In this example, 7 crystals that contain oxygen are compared. Their minimum direct gap and maximum atomic spin moment were calculated with PBEsol, using GPAW. The crystal structures used here had been relaxed beforehand with a different method, PBE. The column of mean atomic mass was not produced by the calculations. It is simply worked out from the formula.

| crystal | mean atomic mass (u) | minimum direct gap (eV) | max. spin moment of an atom (μB) |
|---|---|---|---|
| Fe2SnPbO6 (R3) | 53.36 | 0.49 | 3.709 |
| CrFeO3 (R3c) | 31.17 | 0.55 | 3.576 |
| Mn2SO (R-3m) | 39.48 | 0.96 | 4.021 |
| MnAlO3 (P-1) | 25.98 | 1.31 | 3.459 |
| TiMnO3 (R-3) | 30.16 | 1.37 | 4.253 |
| LiNiPO4 (R-3) | 22.94 | 1.46 | 1.590 |
| HfMnO3 (R-3) | 56.29 | 2.31 | 4.324 |

It can be seen that maximum atomic spin moment and mean atomic mass mostly rise together: the crystals with a larger maximum atomic spin moment usually have a higher mean atomic mass. The trend does not hold everywhere. Compared with Fe2SnPbO6, TiMnO3 has a larger maximum atomic spin moment (4.253 μB against 3.709 μB), but its mean atomic mass is lower (30.16 u against 53.36 u). The smallest maximum atomic spin moment in this set, 1.590 μB, belongs to LiNiPO4, and the largest maximum atomic spin moment, 4.324 μB, belongs to HfMnO3. Clearly different values of mean atomic mass are obtained for TiMnO3 (30.16 u) and HfMnO3 (56.29 u), even though their maximum atomic spin moment is nearly the same (4.253 μB and 4.324 μB). When the mean maximum atomic spin moment is taken separately, 4.014 μB is obtained for the 4 crystals that contain manganese and 2.958 μB for the others.